Crystals of four elements: shear modulus, volume per atom and formation energy

This table gives calculated shear modulus, volume per atom and formation energy for 10 crystals of four elements. All values come from PET-MAD-S 1.6 calculations that we run in UPET.

```
crystal                 shear modulus (GPa)  volume per atom (Å³)  formation energy (eV/atom)
Zr4HfTa2N7 (C2/m)                       110                11.648                     −1.6846
LaPt2SiGe (Pmm2)                         39                18.872                     −1.1044
LiScI2N2 (P2_1/c)                        14                28.392                     −0.9428
Mg2Cd2HgTe5 (R3m)                        10                34.675                     −0.7095
NbW2Si5Ge (I4mm)                        158                13.953                     −0.3014
CuAgSb2S4 (Pmn2_1)                       18                22.424                     −0.2995
Nb12Al2GaSn (Fm-3)                       50                17.825                     −0.2331
AgPdSnSb (P3m1)                          13                22.190                     −0.2110
InAg5AuSn (I2_12_12_1)                   17                18.726                     −0.0191
GaBSbAs (Pmm2)                           54                20.384                      0.0762
```

We find no clear connection between the formation energy and the shear modulus of these crystals. The formation energy ranges from −1.6846 eV/atom for Zr4HfTa2N7 up to 0.0762 eV/atom for GaBSbAs. NbW2Si5Ge and CuAgSb2S4 have nearly the same formation energy (−0.3014 eV/atom and −0.2995 eV/atom), but their shear moduli differ clearly (158 GPa and 18 GPa). The 3 crystals that contain antimony have a mean formation energy of −0.1448 eV/atom, while the others average −0.7136 eV/atom. These calculations cannot tell whether every crystal here can actually be made. Some exist only on paper.